## Calculated band gap and mean nearest-neighbour distance of films that contain tellurium

The table lists the band gap and mean nearest-neighbour distance of 14 films that contain tellurium, calculated with LDA in CP2K.

```
crystal            crystal structure                     film  band gap (eV)  mean nearest-neighbour distance (Å)
ZnTe(110)                zinc blende                    8.6 Å            2.0                                 2.57
Cd2HgTe2Se(11-20)               P3m1                    9.0 Å            1.1                                 2.68
SnPbTeSe(11-20)                  R3m                    4.4 Å            1.0                                 2.78
MgTe(10-10)                NiAs type                   14.5 Å            1.0                                 2.93
Ge2TeS(010)                       Cm                   11.9 Å            0.7                                 2.50
Sc2GeTe4(100)                  I-4m2                    5.8 Å            0.6                                 2.74
Ge2SnTe2Se(11-20)               P3m1                    4.2 Å            0.6                                 2.69
BiSbTe2S(010)                     Pm                   10.5 Å            0.4                                 2.71
Sn2TeSe(100)                    C2/m                   14.2 Å            0.0                                 2.88
NiTe(10-10)                        –  14 Å, Te at the surface            0.0                                 2.57
NiTeSe(11-20)                   P3m1                    5.6 Å            0.0                                 2.35
Cd2Ge3Te5(11-20)                   –  10 Å, Cd at the surface            0.0                                 2.78
CdSnTe2(11-20)                  R-3m                    6.5 Å            0.0                                 2.89
Sn5Te2Se3(110)                     –  11 Å, Te at the surface            0.0                                 2.91
```

Of all entries, MgTe(10-10) has the largest mean nearest-neighbour distance, 2.93 Å, and NiTeSe(11-20) the smallest, 2.35 Å. The data give no sign of a clear connection between mean nearest-neighbour distance and band gap. MgTe(10-10) and Sn5Te2Se3(110) have nearly the same mean nearest-neighbour distance, 2.93 Å and 2.91 Å, but clearly different band gap: 1.0 eV against 0.0 eV.